We calculated the volume per atom and density of 18 crystals that contain phosphorus with PBE, using SIESTA 5.4.2. The results are shown in the table below. Unlike the other columns, the mean atomic mass needs no calculation of this kind. We can work it out from the formula alone.

```json
[
  {"crystal": "La3AlP (Pm-3m)", "mean atomic mass (u)": 94.94, "volume per atom (Å³)": 34.842, "density (g/cm³)": 4.524},
  {"crystal": "AlInBiP (Pmm2)", "mean atomic mass (u)": 95.44, "volume per atom (Å³)": 29.657, "density (g/cm³)": 5.344},
  {"crystal": "AlTlAsP (P3m1)", "mean atomic mass (u)": 84.31, "volume per atom (Å³)": 26.140, "density (g/cm³)": 5.356},
  {"crystal": "Al4InSb2P3 (Cm)", "mean atomic mass (u)": 55.92, "volume per atom (Å³)": 25.699, "density (g/cm³)": 3.613},
  {"crystal": "Sr2Zr2P3Cl3 (Amm2)", "mean atomic mass (u)": 55.70, "volume per atom (Å³)": 24.904, "density (g/cm³)": 3.714},
  {"crystal": "CdP2 (Pna2_1)", "mean atomic mass (u)": 58.12, "volume per atom (Å³)": 24.107, "density (g/cm³)": 4.003},
  {"crystal": "Ga3InP4 (Pm)", "mean atomic mass (u)": 55.99, "volume per atom (Å³)": 22.649, "density (g/cm³)": 4.105},
  {"crystal": "Ga3AsP2 (Imm2)", "mean atomic mass (u)": 57.67, "volume per atom (Å³)": 22.254, "density (g/cm³)": 4.303},
  {"crystal": "Ga3AsP2 (P-4m2)", "mean atomic mass (u)": 57.67, "volume per atom (Å³)": 22.211, "density (g/cm³)": 4.312},
  {"crystal": "Zn3Cd3P4 (P-42m)", "mean atomic mass (u)": 65.73, "volume per atom (Å³)": 21.721, "density (g/cm³)": 5.025},
  {"crystal": "Ca2InPO2 (I4/mmm)", "mean atomic mass (u)": 42.99, "volume per atom (Å³)": 18.409, "density (g/cm³)": 3.878},
  {"crystal": "Ta5NbP6 (P-6)", "mean atomic mass (u)": 98.62, "volume per atom (Å³)": 18.213, "density (g/cm³)": 8.992},
  {"crystal": "Ga3P2N (Cc)", "mean atomic mass (u)": 47.52, "volume per atom (Å³)": 17.659, "density (g/cm³)": 4.469},
  {"crystal": "TaWMoP3 (Amm2)", "mean atomic mass (u)": 92.28, "volume per atom (Å³)": 15.106, "density (g/cm³)": 10.143},
  {"crystal": "Li6AsP (P4/mmm)", "mean atomic mass (u)": 18.44, "volume per atom (Å³)": 15.098, "density (g/cm³)": 2.028},
  {"crystal": "CdAgPO4 (Cmcm)", "mean atomic mass (u)": 45.04, "volume per atom (Å³)": 12.997, "density (g/cm³)": 5.754},
  {"crystal": "CaMg2P2O8 (R3m)", "mean atomic mass (u)": 21.43, "volume per atom (Å³)": 10.788, "density (g/cm³)": 3.299},
  {"crystal": "Li3PO4 (I4/mmm)", "mean atomic mass (u)": 14.47, "volume per atom (Å³)": 7.967, "density (g/cm³)": 3.017}
]
```

In this table, a higher mean atomic mass mostly comes with a higher density. We should read this as a tendency, since not every pair of crystals follows it. One exception is given by CdP2 and CdAgPO4, with values of mean atomic mass of 58.12 u and 45.04 u and values of density of 4.003 g/cm³ and 5.754 g/cm³. Here the crystal with the higher mean atomic mass, CdP2, has the lower density. Why is CdP2 the less dense of the two, even though its atoms are heavier? The answer is the room they take up. The volume per atom is 24.107 Å³ for CdP2, against 12.997 Å³ for CdAgPO4. Density is the mean atomic mass divided by the volume per atom, so the extra room more than makes up for the heavier atoms.

These results say nothing about whether each crystal can be made in practice. A few of them exist only on paper.